For 10 crystals of four elements, the mean nearest-neighbour distance and Poisson's ratio were computed with HSE06 in VASP 6.6.1. The table shows them.

| crystal | structure | mean nearest-neighbour distance (Å) | Poisson's ratio |
|---|---|---|---|
| MgZrTlIr | F-43m | 2.8662 | 0.370 |
| Nb4Co4SiGe3 | P-43m | 2.4241 | 0.264 |
| MgZrAlIr | F-43m | 2.7730 | 0.301 |
| Ba2ZrTiO6 | P4mm | 2.1349 | 0.222 |
| Al2CuAgO4 | P-6m2 | 1.9191 | 0.326 |
| Cd2SiGeP4 | I-4 | 2.3411 | 0.275 |
| Mg2SiSnAs4 | I-4 | 2.4549 | 0.292 |
| Li2Mg2BiAs | P-4m2 | 2.7534 | 0.205 |
| Sc2CuAgO4 | P-6m2 | 1.9969 | 0.355 |
| Cd2Si2Sb3As | C2 | 2.5310 | 0.279 |

The Poisson's ratio does not follow the mean nearest-neighbour distance in any clear way in this set. MgZrTlIr has the highest Poisson's ratio in the table (0.370). The lowest Poisson's ratio belongs to Li2Mg2BiAs (0.205).